**Change in volume per atom and distance to the site's neighbours of point defects in crystals that contain nitrogen**

Calculations with MACE-MPA-0 in MACE 0.3.16 provide the change in volume per atom and distance to the site's neighbours of the 10 point defects in crystals that contain nitrogen compiled below.

| crystal | crystal structure | defect | change in volume (%) | mean distance to neighbours (Å) |
|---|---|---|---|---|
| Al2GaInN4 | P-42m | Si-doped, cell of 32 atoms | 4.4 | 2.3219 |
| SiN2 | Pa-3 | Ge-doped, cell of 24 atoms | 1.9 | 1.9580 |
| Al5GaN6 | P3m1 | Ge-doped, cell of 48 atoms | 0.9 | 1.9130 |
| ScV2BrN2 | P-6m2 | P-doped, cell of 24 atoms | -3.4 | 2.3268 |
| TaNb4N5 | Cm | 10% O | 0.3 | 2.2648 |
| Al3BN4 | P-43m | Si-doped, cell of 32 atoms | 2.2 | 1.7781 |
| Hf5CN4 | Immm | 12.5% Cl | 4.6 | 2.5083 |
| Al2Ga3InN6 | P3m1 | Hg-doped, cell of 36 atoms | 2.0 | 2.2735 |
| ZrHf3N4 | Pmmm | 6.25% C | 0.3 | 2.2586 |
| GaN | wurtzite | Rh-doped, cell of 36 atoms | 1.0 | 2.0985 |

Within the present data, the change in volume per atom gives no clear indication of the distance to the site's neighbours. The distance to the site's neighbours ranges from 1.7781 Å for Si-doped Al3BN4 to 2.5083 Å for Hf5CN4 with 12.5% Cl.